8 tungsten-doped crystals, gap between filled and empty levels and maximum atomic spin moment. All values calculated with PBEsol in GPAW.

| crystal | crystal structure | defect | gap between filled and empty levels (eV) | max. spin moment of an atom (μB) |
|---|---|---|---|---|
| RbVF3 | cubic perovskite | W-doped, cell of 40 atoms | 0.00 | 2.6 |
| ZrVF6 | Fm-3m | W-doped, cell of 32 atoms | 0.00 | 2.5 |
| Cs2ReCl6 | Fm-3m | W-doped, cell of 36 atoms | 0.00 | 2.1 |
| ScTa2AlO8 | Imm2 | W-doped, cell of 36 atoms | 0.20 | 0.7 |
| YTaO4 | P2/c | W-doped, cell of 24 atoms | 0.16 | 0.6 |
| CaZrTa2O8 | C2 | W-doped, cell of 24 atoms | 0.00 | 0.6 |
| YScTa2O8 | P2 | W-doped, cell of 24 atoms | 0.12 | 0.6 |
| CsReO4 | I4_1/amd | W-doped, cell of 24 atoms | 0.00 | 0.1 |

Gap between filled and empty levels and maximum atomic spin moment show no clear relation in this table. Crystals that contain oxygen (5 of them) average 0.5 μB in maximum atomic spin moment. The remaining crystals average 2.4 μB. W-doped RbVF3 has the largest maximum atomic spin moment in the table (2.6 μB), W-doped CsReO4 the smallest (0.1 μB).